Mean nearest-neighbour distance, band gap and electron affinity in films with (010) faces that contain nitrogen

For 11 films with (010) faces that contain nitrogen I give here the mean nearest-neighbour distance, band gap and electron affinity. The values come from my own calculations with PBE, run in VASP.

| crystal | crystal structure | film | mean nearest-neighbour distance (Å) | band gap (eV) | electron affinity (eV) |
|---|---|---|---|---|---|
| AlGa2P2N(010) | – | 7 Å, P at the surface | 2.048 | 1.74 | 3.792 |
| ZnSiN2(010) | Pna2_1 | 9.5 Å | 1.788 | 2.41 | 3.634 |
| AlB2N3(010) | Cm | 5.3 Å | 1.526 | 2.51 | 2.713 |
| Sc5InN6(010) | C2/m | 14.5 Å | 2.168 | 0.53 | 3.072 |
| AlGa2N3(010) | Imm2 | 9.5 Å | 1.897 | 1.94 | 3.896 |
| ScAlGaN3(010) | Imm2 | 6.6 Å | 2.088 | 1.86 | 2.630 |
| ScAl2GaN4(010) | Cm | 8.1 Å | 1.891 | 2.17 | 2.776 |
| Ga2InN3(010) | Imm2 | 20.0 Å | 1.982 | 0.72 | 5.095 |
| MgSiN2(010) | Pna2_1 | 13.0 Å | 1.808 | 2.95 | 2.520 |
| YSc3Al2In3N9(010) | – | 7 Å, Al at the surface | 2.177 | 0.76 | 3.912 |
| Al2GaInN4(010) | Cm | 4.9 Å | 1.884 | 0.97 | 4.310 |

I see a general tendency for the band gap to be smaller in crystals whose mean nearest-neighbour distance is larger. AlGa2N3(010) has a larger mean nearest-neighbour distance than Al2GaInN4(010) (1.897 Å against 1.884 Å), yet its band gap is larger: 1.94 eV against 0.97 eV. Compare ScAl2GaN4(010) and Al2GaInN4(010): similar mean nearest-neighbour distance, 1.891 Å and 1.884 Å, but distinctly different band gap, 2.17 eV and 0.97 eV.